## Calculated densities of states near the Fermi level for crystals of space group P4/mmm

We calculated the densities of states near the Fermi level of 12 crystals of space group P4/mmm with SCAN. The calculations were run in VASP, and the results are collected in the table below. The crystal structures were relaxed beforehand with r2SCAN, a different method from the one used for the values here. The mean atomic mass listed here follows from the formula alone and is not an output of the calculations.

```
crystal    DOS within 0.2 eV of the Fermi level (states/eV per atom)  mean atomic mass (u)
InAgPt6                                                         0.88                   174
Ti5Al4Cu                                                        0.76                    41
Mn4Al5Co                                                        0.44                    41
LaTiSeO2                                                        0.37                    60
Sr2NbSnO6                                                       0.34                    48
CsHg4As3                                                        0.32                   145
ScP2S4I                                                         0.27                    45
ScP2S4Br                                                        0.26                    39
ScP2S4Cl                                                        0.26                    34
Ca2TiVO6                                                        0.18                    27
CuSnPF                                                          0.13                    58
NbFePb2O6                                                       0.12                    66
```

Of the crystals listed, InAgPt6 has the highest density of states near the Fermi level, at 0.88 states/eV per atom, and NbFePb2O6 has the lowest density of states near the Fermi level, at 0.12 states/eV per atom. The density of states near the Fermi level does not follow the mean atomic mass in any clear way across the crystals listed.